## Overview of the calculated bulk modulus and effective hole mass of crystals that contain aluminium

Listed below are the bulk modulus and effective hole mass of 7 crystals that contain aluminium, as calculated with PBE using Quantum ESPRESSO 7.5.

```json
[
  {"crystal": "Al4N3F3 (C2)", "bulk modulus (GPa)": 139, "hole mass (mₑ)": 1.976},
  {"crystal": "LaAlO3 (R-3c)", "bulk modulus (GPa)": 181, "hole mass (mₑ)": 1.636},
  {"crystal": "Sc2AlGaN4 (R3m)", "bulk modulus (GPa)": 206, "hole mass (mₑ)": 0.660},
  {"crystal": "Al2CdTe4 (spinel)", "bulk modulus (GPa)": 47, "hole mass (mₑ)": 0.422},
  {"crystal": "Y2ScAlN4 (R3m)", "bulk modulus (GPa)": 179, "hole mass (mₑ)": 0.414},
  {"crystal": "Sc3Al2N5 (Immm)", "bulk modulus (GPa)": 208, "hole mass (mₑ)": 0.403},
  {"crystal": "AlGaInP3 (Imm2)", "bulk modulus (GPa)": 72, "hole mass (mₑ)": 0.227}
]
```

With 208 GPa, Sc3Al2N5 has the highest bulk modulus of all crystals in the table, whereas the bulk modulus of Al2CdTe4 is lowest, at 47 GPa. The bulk modulus does not follow the effective hole mass in any clear way for these crystals. Al2CdTe4 and Y2ScAlN4 have nearly the same effective hole mass (0.422 mₑ and 0.414 mₑ), but their bulk moduli differ clearly (47 GPa and 179 GPa). Averaged over the 3 crystals that contain scandium, the bulk modulus is 198 GPa. For the other crystals, the average is 110 GPa.